## Crystals of space group P31m: effective electron mass and estimated Vickers hardness

Shown below are 6 crystals of space group P31m with their effective electron mass and estimated Vickers hardness. All values were calculated with GFN1-xTB using tblite 0.8.0.

<table>
<tr><th>crystal</th><th>electron mass (mₑ)</th><th>estimated Vickers hardness (GPa)</th></tr>
<tr><td>Si5SnC6</td><td>0.61</td><td>18</td></tr>
<tr><td>B6As2PN3</td><td>0.56</td><td>21</td></tr>
<tr><td>B6P5N</td><td>0.91</td><td>24</td></tr>
<tr><td>B6AsP2N3</td><td>0.65</td><td>24</td></tr>
<tr><td>B6AsN5</td><td>1.78</td><td>39</td></tr>
<tr><td>B6PN5</td><td>1.63</td><td>42</td></tr>
</table>

Among these crystals, the estimated Vickers hardness is highest for B6PN5 and lowest for Si5SnC6, at 42 GPa and 18 GPa respectively. There is a tendency for a higher estimated Vickers hardness to go with a larger effective electron mass. B6As2PN3 and Si5SnC6 go against this tendency. The estimated Vickers hardness of B6As2PN3 is higher (21 GPa against 18 GPa), while its effective electron mass is smaller: 0.56 mₑ against 0.61 mₑ.